Crystals of four elements: formation energy and mean nearest-neighbour distance

I run PBEsol calculations in SIESTA 5.4.2 for 7 crystals of four elements, and the table shows the resulting formation energy and mean nearest-neighbour distance. Unlike the other columns, the mean atomic mass follows directly from the formula.

```
crystal     structure  formation energy (eV/atom)  mean atomic mass (u)  mean nearest-neighbour distance (Å)
AlHgBiTe4         I-4                      -0.196                   135                                2.734
CsSnIBr2       P4/mmm                      -1.491                   108                                3.146
K2CuPbBr6       Fm-3m                      -1.210                    83                                2.850
AlGaIn2Se4         Pm                      -0.534                    80                                2.535
TiRuBi2O6        R-3m                      -1.698                    66                                2.067
ZrTiPb2O6         R3m                      -2.561                    65                                2.084
BaSrTi2O6        Pmm2                      -3.410                    42                                2.086
```

Crystals with a larger mean nearest-neighbour distance mostly have a higher mean atomic mass as well, though not without exception. BaSrTi2O6 and TiRuBi2O6 go against this: BaSrTi2O6 has the larger mean nearest-neighbour distance (2.086 Å against 2.067 Å), yet its mean atomic mass is lower, 42 u against 66 u. CsSnIBr2 has the largest mean nearest-neighbour distance in the table, 3.146 Å, and TiRuBi2O6 the smallest, 2.067 Å. The calculations do not tell us whether every one of these crystals can be made, and some are known only on paper.